**Computed effective electron mass, effective hole mass and minimum direct gap of selected crystals of two elements**

The table below lists the effective electron mass, effective hole mass and minimum direct gap of 6 crystals of two elements. All values were calculated with r2SCAN+rVV10 in VASP. We took the structures as relaxed with PBEsol and did not relax them again.

```
crystal  structure  electron mass (mₑ)  hole mass (mₑ)  minimum direct gap (eV)
Si9Ge          R3m               0.265           0.210                     1.74
In2S3           Cc               0.220           0.668                     2.06
Ga2S3           Cc               0.263           0.775                     2.34
HfO2        rutile               0.752           1.912                     4.47
CaF2      fluorite               0.562           1.954                     8.14
WO3         P2_1/c               0.667           2.188                     1.73
```

For this set of crystals, the minimum direct gap does not follow the effective electron mass in any obvious way. The minimum direct gap is largest for CaF2 (8.14 eV) and smallest for WO3 (1.73 eV).